### Mean nearest-neighbour distance and band gap of crystals of space group C2 that contain carbon

Listed are 12 crystals of space group C2 that contain carbon and their mean nearest-neighbour distance and band gap. The calculations used PBE and were carried out in CP2K 2026.2. The mean atomic mass is not a calculated result. It follows from the chemical formula.

| crystal | mean atomic mass (u) | mean nearest-neighbour distance (Å) | band gap (eV) |
|---|---|---|---|
| GeTe4C | 99 | 2.357 | 0.19 |
| Si6GeSn4C | 61 | 2.355 | 0.00 |
| Hf2CN | 96 | 2.268 | 0.00 |
| Si11C | 27 | 2.176 | 0.42 |
| Ti2VCN2 | 31 | 2.066 | 0.00 |
| Si4C | 25 | 2.058 | 0.65 |
| Sn2CO6 | 38 | 1.660 | 1.72 |
| SiSn2CO8 | 34 | 1.603 | 2.39 |
| Ge2CO6 | 28 | 1.565 | 3.36 |
| Si3C2O10 | 18 | 1.491 | 5.74 |
| SnC3O8 | 24 | 1.435 | 2.42 |
| TiC2O6 | 19 | 1.433 | 3.16 |

Among these crystals, GeTe4C has the largest mean nearest-neighbour distance (2.357 Å) and TiC2O6 the smallest mean nearest-neighbour distance (1.433 Å). Crystals with a larger mean nearest-neighbour distance tend to have a smaller band gap. GeTe4C and Hf2CN go against this. Although GeTe4C has the larger mean nearest-neighbour distance of the two (2.357 Å and 2.268 Å), its band gap of 0.19 eV is larger than the 0.00 eV of Hf2CN. Whether all of these crystals can be made is not answered by such calculations. Some exist only on paper.